Calculations with PBEsol, carried out in FLEUR MaX-R8.1, provided the minimum direct gaps of the 16 crystals of space group Immm given in the table. All calculations were performed on structures previously relaxed with PBE. The mean atomic mass is not a calculated quantity. It follows directly from the chemical formula.

\begin{tabular}{lrr}
\hline
crystal & mean atomic mass (u) & minimum direct gap (eV) \\
\hline
Ce2ZrO6 & 51.9 & 1.993 \\
Rb2NiTe2 & 97.0 & 0.582 \\
Sc2AlN3 & 26.5 & 1.560 \\
Mg2CdO3 & 34.8 & 2.231 \\
NaO & 19.5 & 2.041 \\
Sc4InN5 & 36.5 & 0.755 \\
Sc2GaN3 & 33.6 & 1.653 \\
Na2PtO2 & 54.6 & 1.903 \\
Sc2BiN3 & 56.8 & 1.172 \\
TiSn3O8 & 44.3 & 1.621 \\
TiGe3O8 & 32.8 & 1.539 \\
TiSi3O8 & 21.7 & 1.700 \\
Sc2InN3 & 41.1 & 1.578 \\
HfGe3O8 & 43.7 & 1.306 \\
Zr3GeO8 & 39.5 & 1.998 \\
ZrHf2O6 & 60.5 & 3.404 \\
\hline
\end{tabular}

No clear relation between the mean atomic mass and the minimum direct gap is apparent in this table. Descending the group in the series Sc2AlN3 1.560 eV, Sc2GaN3 1.653 eV, Sc2InN3 1.578 eV does not change the minimum direct gap in a consistent direction. The largest minimum direct gap in the table is found for ZrHf2O6, at 3.404 eV, and the smallest for Rb2NiTe2, at 0.582 eV.